Calculations with LDA, carried out in VASP, gave the minimum direct gap, volume per atom and density of 11 crystals that contain niobium shown in the table.

| crystal | minimum direct gap (eV) | volume per atom (Å³) | density (g/cm³) |
|---|---|---|---|
| Na2TaNbO6 (Amm2) | 3.7 | 15.94 | 4.33 |
| La3NbO7 (Cmcm) | 3.0 | 14.26 | 6.58 |
| Sr2LuNbO6 (P4/mmm) | 0.3 | 13.58 | 6.59 |
| NbInPb2O6 (P4/mmm) | 1.6 | 13.40 | 8.90 |
| ScNbPb2O6 (P4/mmm) | 1.2 | 13.07 | 8.24 |
| NaNbO3 (R-3) | 3.9 | 12.45 | 4.37 |
| KLiNb2O6 (R3) | 2.7 | 12.15 | 4.48 |
| Sr2NbAlO6 (P4/mmm) | 1.1 | 11.66 | 5.57 |
| NaNbO3 (P4/mbm) | 2.1 | 11.50 | 4.73 |
| NaNbO3 (Pna2_1) | 2.4 | 11.36 | 4.79 |
| NaNbO2 (P6_3/mmc) | 1.8 | 10.69 | 5.75 |

Crystals with a higher density generally had a smaller minimum direct gap, although the trend was not strict. The trend was broken by La3NbO7 and NaNbO3 (P4/mbm): although the density was higher for La3NbO7 (6.58 g/cm³) than for NaNbO3 (P4/mbm) (4.73 g/cm³), the minimum direct gap of La3NbO7 was larger, at 3.0 eV against 2.1 eV.

For the 5 crystals that contain sodium, the minimum direct gap averaged 2.8 eV. The other crystals averaged 1.7 eV. Among these crystals, the minimum direct gap reached its maximum of 3.9 eV for NaNbO3 (R-3) and its minimum of 0.3 eV for Sr2LuNbO6. For La3NbO7 and Sr2LuNbO6, the density was almost equal, 6.58 g/cm³ versus 6.59 g/cm³, while the minimum direct gap was 3.0 eV for La3NbO7 and 0.3 eV for Sr2LuNbO6.